Calculated minimum direct gaps of crystals of space group R-3m

For 11 crystals of space group R-3m we calculated the minimum direct gaps with G0W0@PBE, using VASP, and collected the results in the table below. The atomic positions and cell shapes were taken from a prior relaxation with PBE+D3(BJ). The mean atomic mass in the table is not a result of the calculations. It follows directly from the formula.

```
crystal	mean atomic mass (u)	minimum direct gap (eV)
MgCl2	31.74	8.14
ZnCl2	45.43	6.37
CdCl2	61.10	5.57
MgI2	92.70	5.32
Sc2Te3	94.54	1.94
In2S3	65.16	1.59
As2S3	49.20	0.97
Bi2S3	102.83	0.86
Bi2Se3	130.97	0.41
Sb2S3	67.94	0.40
Sb2TeSe2	105.81	0.31
```

The largest minimum direct gap here is that of MgCl2, 8.14 eV, and the smallest is that of Sb2TeSe2, 0.31 eV. The mean atomic mass and the minimum direct gap mostly move in opposite directions: a higher mean atomic mass usually comes with a smaller minimum direct gap.

Compare MgI2 with As2S3. Although MgI2 has the higher mean atomic mass (92.70 u, against 49.20 u), its minimum direct gap of 5.32 eV is larger than the 0.97 eV of As2S3. Down one group of the periodic table, with everything else unchanged, the minimum direct gap does not follow a single direction: As2S3 0.97 eV, Sb2S3 0.40 eV, Bi2S3 0.86 eV. MgI2 (92.70 u) and Sc2Te3 (94.54 u) are close in mean atomic mass, but their minimum direct gaps differ clearly, at 5.32 eV and 1.94 eV. The 3 crystals that contain chlorine have a mean minimum direct gap of 6.69 eV. The others have a mean of 1.48 eV.